Computed maximum zone-centre phonon frequencies without LO shift of crystals of space group R3

For 6 crystals of space group R3, the maximum zone-centre phonon frequencies without LO shift given here were computed with PET-OMat-S, using UPET. The column of mean atomic masses is derived from the formulas and is independent of the calculations.

```
crystal    max. phonon at Γ, no LO shift (cm⁻¹)  mean atomic mass (u)
TiFe2BiO6                                610.48                 46.45
Sc2FeRuO6                                568.24                 34.28
Fe3RuC4                                  762.31                 39.58
Pt3TeO6                                  542.25                 80.88
Mn3SO6                                   695.28                 29.29
Co3Ni3Pd                                 258.59                 65.61
```

Of the crystals in the table, Fe3RuC4 has the highest maximum zone-centre phonon frequency without LO shift, at 762.31 cm⁻¹, and Co3Ni3Pd has the lowest, at 258.59 cm⁻¹. Crystals with a higher mean atomic mass tend to have a lower maximum zone-centre phonon frequency without LO shift, though the trend is not strict.

Compare TiFe2BiO6 with Sc2FeRuO6. The former has the higher mean atomic mass, 46.45 u against 34.28 u, but its maximum zone-centre phonon frequency without LO shift is higher, 610.48 cm⁻¹ against 568.24 cm⁻¹. Averaged over the 3 crystals that contain iron, the maximum zone-centre phonon frequency without LO shift is 647.01 cm⁻¹, against 498.71 cm⁻¹ for the rest.